This table covers 10 films with (010) faces. The mean nearest-neighbour distance, electron affinity, surface energy and ionisation energy shown for each were computed with PBE, and the runs were done in VASP 6.6.1.

| crystal | crystal structure | film | mean nearest-neighbour distance (Å) | electron affinity (eV) | surface energy (J/m²) | ionisation energy (eV) |
|---|---|---|---|---|---|---|
| LuTaO4(010) | C2/c | 16.3 Å | 1.95 | 3.660 | 1.324 | 7.17 |
| SnSiO4(010) | Cmmm | 9.8 Å | 1.86 | 5.790 | 1.147 | 6.98 |
| ZrTiO4(010) | P2_12_12 | 7.7 Å | 1.93 | 3.809 | 1.117 | 6.41 |
| HfSnO4(010) | P2_1/m | 5.2 Å | 2.03 | 4.571 | 1.508 | 6.14 |
| Si2GeN4(010) | P2_1/m | 4.5 Å | 1.71 | 5.372 | 2.505 | 5.94 |
| Al2SbP(010) | Cm | 4.1 Å | 2.40 | 3.714 | 0.502 | 5.46 |
| Ga3SbP2(010) | Imm2 | 12.2 Å | 2.43 | 4.043 | 0.724 | 4.54 |
| Na2Te(010) | Pnma | 7.2 Å | 3.03 | 2.943 | 0.315 | 4.54 |
| LuSc2N3(010) | Immm | 6.9 Å | 2.24 | 3.217 | 1.158 | 3.33 |
| KSb2(010) | C2/m | 6.3 Å | 3.04 | 2.380 | 0.259 | 2.50 |

Of all the crystals listed, LuTaO4(010) has the highest ionisation energy (7.17 eV) and KSb2(010) the lowest (2.50 eV). The ionisation energy and the mean nearest-neighbour distance tend to move in opposite directions, so a higher ionisation energy usually comes with a smaller mean nearest-neighbour distance. One exception is LuTaO4(010), with an ionisation energy of 7.17 eV and a mean nearest-neighbour distance of 1.95 Å, compared with Si2GeN4(010), with an ionisation energy of 5.94 eV and a mean nearest-neighbour distance of 1.71 Å. Its ionisation energy is higher, but its mean nearest-neighbour distance is larger. Averaged over the 4 crystals that contain oxygen, the ionisation energy is 6.67 eV. For the rest of the table it is 4.38 eV.